### Calculated volume per atom, density and lattice parameter c for crystals with the hcp structure

Below are 13 crystals with the hcp structure. For each, the volume per atom, density and lattice parameter c were calculated with SevenNet-l3i5, using SevenNet 0.13.0.

```
crystal  volume per atom (Å³)  density (g/cm³)  c (Å)
Fe                       10.3             9.02  3.905
Co                       10.8             9.05  4.001
Re                       15.1            20.49  4.496
Ta                       18.9            15.92  5.331
Nb                       19.0             8.13  5.377
Li                       20.1             0.57  4.961
Cd                       23.0             8.10  5.766
Sb                       27.4             7.37  5.554
Sn                       27.9             7.06  5.716
Tl                       31.2            10.86  5.754
Bi                       31.5            11.02  5.822
Dy                       32.0             8.43  5.663
Sr                       55.0             2.65  7.005
```

The lattice parameter c and the volume per atom tend to rise together. Where the lattice parameter c is larger, the volume per atom is mostly larger too. Cd is an exception. Its lattice parameter c is larger than that of Dy (5.766 Å against 5.663 Å). Yet its volume per atom, 23.0 Å³, is smaller than that of Dy, 32.0 Å³.